Calculations with r2SCAN in VASP 6.6.1 gave the surface energy, mean nearest-neighbour distance, work function and band gap of 12 films with (010) faces, which are collected in this table.

| crystal | crystal structure | film | surface energy (J/m²) | mean nearest-neighbour distance (Å) | work function (eV) | band gap (eV) |
|---|---|---|---|---|---|---|
| RuSb2(010) | Pnnm | 10.0 Å | 1.2 | 2.59 | 4.74 | 0.0 |
| NiGe(010) | Pnma | 3.4 Å | 1.3 | 2.35 | 4.96 | 0.0 |
| Ta3NbC4(010) | C2/m | 6.3 Å | 3.4 | 2.11 | 4.11 | 0.0 |
| TiTaAl2C4(010) | C2/m | 4.6 Å | 3.1 | 2.11 | 4.55 | 0.0 |
| Rb2Pd3Se4(010) | Fddd | 8.3 Å | 0.8 | 2.66 | 4.47 | 0.0 |
| CoNi3Si4(010) | Pmc2_1 | 11.3 Å | 2.9 | 2.24 | 4.34 | 0.0 |
| ScTi2N3(010) | Immm | 6.4 Å | 1.4 | 2.10 | 2.54 | 0.0 |
| TaNbN2(010) | Pmm2 | 7.3 Å | 3.3 | 2.14 | 4.36 | 0.0 |
| Al6NiPt2Ru3(010) | Cmmm | 12.8 Å | 1.9 | 2.53 | 4.87 | 0.0 |
| NiPtSi2(010) | Pmc2_1 | 5.8 Å | 2.1 | 2.30 | 4.74 | 0.0 |
| ZrGa2(010) | Cmmm | 12.8 Å | 1.3 | 2.79 | 3.92 | 0.0 |
| WMoSi3Ge(010) | Amm2 | 9.1 Å | 2.2 | 2.53 | 4.27 | 0.0 |

- No crystal in the table had a mean nearest-neighbour distance above that of ZrGa2(010), which was 2.79 Å, or below that of ScTi2N3(010), which was 2.10 Å.
- Where the surface energy was higher, the mean nearest-neighbour distance was usually smaller.
- One counterexample was CoNi3Si4(010), whose surface energy of 2.9 J/m² was higher than that of ScTi2N3(010), at 1.4 J/m². Its mean nearest-neighbour distance, 2.24 Å, was nevertheless larger than the 2.10 Å found for ScTi2N3(010).